This page collects calculated band gap and formation energy for 9 crystals that contain iodine. The calculations were carried out in VASP at the PBE level. No calculation is needed for the mean atomic mass, which is given by the formula.

```
crystal      structure  band gap (eV)  mean atomic mass (u)  formation energy (eV/atom)
CsBaI2Cl        P4/mmm          3.701                 111.9                      −1.944
ZnTl2I2Cl2        P2_1          3.405                 114.1                      −0.942
Rb3ScI6          Fm-3m          2.405                 106.3                      −1.472
PIF4            P4/nmm          1.829                  39.0                      −1.833
Cs2RbPb3I9       P-3m1          1.479                 141.0                      −1.114
Cs2GaTlI3F3        R3m          1.215                  97.8                      −1.489
Cs2HgPdI6       I4/mmm          0.930                 133.4                      −0.912
BaCu2PI           I4mm          0.271                  84.5                      −0.674
BaSnAsI           Pmm2          0.000                 114.5                      −0.675
```

Band gap and formation energy tend to run in opposite directions: where the band gap is larger, the formation energy is mostly lower. This does not hold for every pair. ZnTl2I2Cl2 has a larger band gap than Cs2GaTlI3F3 (3.405 eV against 1.215 eV), but a higher formation energy (−0.942 eV/atom against −1.489 eV/atom). For BaCu2PI, a formation energy of −0.674 eV/atom is calculated, which is the highest in the table. The lowest formation energy is that of CsBaI2Cl, −1.944 eV/atom.